The following table gathers calculated minimum direct gap, electron affinity and ionisation energy for 16 sheets that contain oxygen. The calculations were performed in CP2K at the PBE+D3(BJ) level.

```
crystal                               form  minimum direct gap (eV)  electron affinity (eV)  ionisation energy (eV)
Bi2S2O                            2 layers                     0.70                   4.513                   5.193
LuBiS2O                       single layer                     0.95                   4.080                   5.030
Tl2O      turned 180°, Tl over a deeper Tl                     0.95                   3.788                   4.719
LiIO4                             4 layers                     1.26                   7.258                   8.504
IO3                               2 layers                     1.60                   6.825                   8.408
Hg6Si2O7                          2 layers                     1.70                   4.184                   5.838
SnO2           parallel, O over a deeper O                     1.91                   6.847                   8.566
SI2O6                         single layer                     2.19                   5.379                   7.434
MgSn2O3                       single layer                     2.23                   2.521                   4.639
As2O3                             3 layers                     3.46                   2.526                   5.988
LaIO                              2 layers                     3.77                   2.865                   6.635
Li2TeO3                       single layer                     4.16                   1.471                   5.379
NaBH4O4                       single layer                     5.14                   0.760                   5.901
LiPH2O2                       single layer                     5.78                   0.542                   6.322
AlOF                          single layer                     5.88                   2.362                   8.243
H3OF                              2 layers                     7.30                   1.655                   8.953
```

On the whole, crystals with a larger minimum direct gap have a smaller electron affinity, though the tendency is not without exceptions. Compare SnO2 with LuBiS2O: the minimum direct gap is larger for SnO2 (1.91 eV, against 0.95 eV), whereas the electron affinity is larger (6.847 eV, against 4.080 eV). Those crystals that contain hydrogen, 3 in number, average 6.07 eV in minimum direct gap, whereas the rest average 2.37 eV.